The formation energy and density in this table belong to 10 crystals that contain zirconium and result from calculations with PBEsol in Quantum ESPRESSO 7.5. The formula alone fixes the mean atomic mass, so this column does not come from the calculations.

```
crystal              formation energy (eV/atom)  mean atomic mass (u)  density (g/cm³)
Zr2CuSe4 (spinel)                        -1.116                    80             5.96
ZrTi7N8 (C2/m)                           -1.936                    34             5.80
Zr2HfNbN4 (P-6m2)                        -1.764                    64             9.36
ZrHfSO (P-6m2)                           -1.986                    79             9.21
Zr2Ag (I4/mmm)                           -0.126                    97             7.81
ZrTi2CN2 (P3m1)                          -1.581                    38             6.05
ZrPtSi (Pnma)                            -1.241                   105            10.86
ZrNbC2 (P4/mmm)                          -0.785                    52             7.33
Zr2HfGeO8 (I-4)                          -3.127                    47             7.19
BaSrZrTiO6 (P4_2/m)                      -3.310                    46             5.78
```

The density is highest for ZrPtSi, at 10.86 g/cm³, and lowest for BaSrZrTiO6, at 5.78 g/cm³. You can see a tendency for the density to be higher where the mean atomic mass is higher.

Zr2CuSe4 and ZrNbC2 go against the tendency. The mean atomic mass of Zr2CuSe4 is higher (80 u, compared with 52 u), and still its density is lower: 5.96 g/cm³ compared with 7.33 g/cm³. Although the atoms of Zr2CuSe4 are heavier, it is the less dense of the two, because they take up more room: 22.35 Å³ per atom against 11.78 Å³ for ZrNbC2. You find a further exception in Zr2Ag and Zr2HfNbN4. Although Zr2Ag has the higher mean atomic mass, 97 u compared with 64 u for Zr2HfNbN4, its density of 7.81 g/cm³ is lower than the 9.36 g/cm³ of Zr2HfNbN4. Zr2Ag carries the heavier atoms, yet Zr2HfNbN4 is the denser crystal. This follows from the space each atom takes: 20.57 Å³ in Zr2Ag against 11.31 Å³ in Zr2HfNbN4. With mean atomic masses of 80 u and 79 u, Zr2CuSe4 and ZrHfSO are close in mean atomic mass, yet their densities (5.96 g/cm³ against 9.21 g/cm³) are clearly apart.

The results do not show whether all of these crystals can be made. Some are known only from calculations.